## Comparing point defects in crystals that contain germanium by density of states near the Fermi level, change in volume per atom and distance to the site's neighbours

Each row of the table is one of 13 point defects in crystals that contain germanium, with its density of states near the Fermi level, change in volume per atom and distance to the site's neighbours as obtained from PBEsol calculations in Quantum ESPRESSO 7.5.

```json
[
  {"crystal": "W3Si4Ge2", "crystal structure": "C2/m", "defect": "25% Ga", "DOS within 0.4 eV of the Fermi level (states/eV per atom)": 0.27, "change in volume (%)": 1.9, "mean distance to neighbours (Å)": 2.6707},
  {"crystal": "Ge", "crystal structure": "Ia-3", "defect": "12.5% Sb", "DOS within 0.4 eV of the Fermi level (states/eV per atom)": 0.35, "change in volume (%)": 6.1, "mean distance to neighbours (Å)": 2.7304},
  {"crystal": "GeSn", "crystal structure": "zinc blende", "defect": "25% Al", "DOS within 0.4 eV of the Fermi level (states/eV per atom)": 0.30, "change in volume (%)": -4.8, "mean distance to neighbours (Å)": 2.5022},
  {"crystal": "Fe3Ge", "crystal structure": "Cu3Au type", "defect": "12.5% As", "DOS within 0.4 eV of the Fermi level (states/eV per atom)": 0.89, "change in volume (%)": 0.1, "mean distance to neighbours (Å)": 2.5412},
  {"crystal": "LiPd2Ge", "crystal structure": "Heusler", "defect": "12.5% Al", "DOS within 0.4 eV of the Fermi level (states/eV per atom)": 0.45, "change in volume (%)": -0.2, "mean distance to neighbours (Å)": 2.5912},
  {"crystal": "Si3Ge2Sn2C3", "crystal structure": "P3m1", "defect": "N-doped, cell of 30 atoms", "DOS within 0.4 eV of the Fermi level (states/eV per atom)": 0.14, "change in volume (%)": 0.2, "mean distance to neighbours (Å)": 1.8185},
  {"crystal": "Ti4Si7Ge", "crystal structure": "C2", "defect": "14.3% Al", "DOS within 0.4 eV of the Fermi level (states/eV per atom)": 0.44, "change in volume (%)": 2.1, "mean distance to neighbours (Å)": 2.6960},
  {"crystal": "Si2GeC", "crystal structure": "P-4m2", "defect": "N-doped, cell of 32 atoms", "DOS within 0.4 eV of the Fermi level (states/eV per atom)": 0.19, "change in volume (%)": 0.2, "mean distance to neighbours (Å)": 1.9932},
  {"crystal": "Si5GeC4", "crystal structure": "Cm", "defect": "25% N", "DOS within 0.4 eV of the Fermi level (states/eV per atom)": 0.19, "change in volume (%)": -1.4, "mean distance to neighbours (Å)": 1.9144},
  {"crystal": "Ir4Si3Ge", "crystal structure": "Pmc2_1", "defect": "16.7% As", "DOS within 0.4 eV of the Fermi level (states/eV per atom)": 0.40, "change in volume (%)": 2.3, "mean distance to neighbours (Å)": 2.5907},
  {"crystal": "Si4Ge3C", "crystal structure": "P-43m", "defect": "12.5% Al", "DOS within 0.4 eV of the Fermi level (states/eV per atom)": 0.22, "change in volume (%)": 0.9, "mean distance to neighbours (Å)": 2.0189},
  {"crystal": "Pd2Pt2Si3Ge", "crystal structure": "Pm", "defect": "25% Au", "DOS within 0.4 eV of the Fermi level (states/eV per atom)": 0.30, "change in volume (%)": 1.6, "mean distance to neighbours (Å)": 2.7367},
  {"crystal": "Cr3Ge", "crystal structure": "Pm-3n", "defect": "16.7% V", "DOS within 0.4 eV of the Fermi level (states/eV per atom)": 0.67, "change in volume (%)": 1.6, "mean distance to neighbours (Å)": 2.6488}
]
```

Of the crystals in the table, Ge with 12.5% Sb has the largest change in volume per atom, at 6.1 %, and GeSn with 25% Al has the smallest, at -4.8 %. Across most of the table, the crystals with a larger change in volume per atom are also the ones with a larger distance to the site's neighbours. This does not hold for N-doped Si3Ge2Sn2C3 and GeSn with 25% Al. Although N-doped Si3Ge2Sn2C3 has the larger change in volume per atom of the two (0.2 % against -4.8 %), its distance to the site's neighbours is smaller, at 1.8185 Å against 2.5022 Å.